Here we list 13 point defects in crystals that contain tantalum together with their distance to the site's neighbours, density of states near the Fermi level and change in volume per atom. The values are results of rev-vdW-DF2 calculations that we run in VASP.

| crystal | crystal structure | defect | mean distance to neighbours (Å) | DOS within 0.4 eV of the Fermi level (states/eV per atom) | change in volume (%) |
|---|---|---|---|---|---|
| TaWS4 | P-6m2 | 25% Sb | 2.91 | 0.6 | 5.84 |
| HfTaTe4 | P2/m | 25% I | 2.93 | 0.6 | 2.81 |
| TaMoSeS3 | P3m1 | Bi-doped, cell of 24 atoms | 3.05 | 0.3 | 2.50 |
| Ti2TaMoSe8 | Pmm2 | Hf-doped, cell of 24 atoms | 2.64 | 0.5 | 1.61 |
| TiTaTe4 | P-3m1 | Zr-doped, cell of 24 atoms | 2.85 | 0.6 | 1.49 |
| TaWSeS3 | P3m1 | Sb-doped, cell of 24 atoms | 2.81 | 0.6 | 0.96 |
| TaMoSe3S | P3m1 | As-doped, cell of 24 atoms | 2.56 | 0.5 | 0.10 |
| TaWSe2S2 | P3m1 | 12.5% P | 2.43 | 0.5 | -0.08 |
| TaMo3S8 | P-6m2 | 4.17% N | 2.03 | 0.2 | -0.45 |
| TaWMo2Se8 | P-6m2 | Cr-doped, cell of 36 atoms | 2.47 | 0.2 | -0.74 |
| TaWTeSe3 | P3m1 | Fe-doped, cell of 24 atoms | 2.56 | 0.5 | -1.02 |
| HfTaSe4 | P-3m1 | P-doped, cell of 24 atoms | 2.53 | 0.4 | -1.46 |
| ZrTaTe4 | P-3m1 | 25% Br | 2.80 | 0.5 | -2.60 |

Bi-doped TaMoSeS3 shows the largest distance to the site's neighbours in the table, at 3.05 Å, while TaMo3S8 with 4.17% N has the smallest, at 2.03 Å. The table shows a tendency for distance to the site's neighbours and change in volume per atom to rise together. One departure is seen for ZrTaTe4 with 25% Br, whose distance to the site's neighbours of 2.80 Å is larger than the 2.43 Å of TaWSe2S2 with 12.5% P, while its change in volume per atom of -2.60 % is smaller than the -0.08 % of TaWSe2S2 with 12.5% P.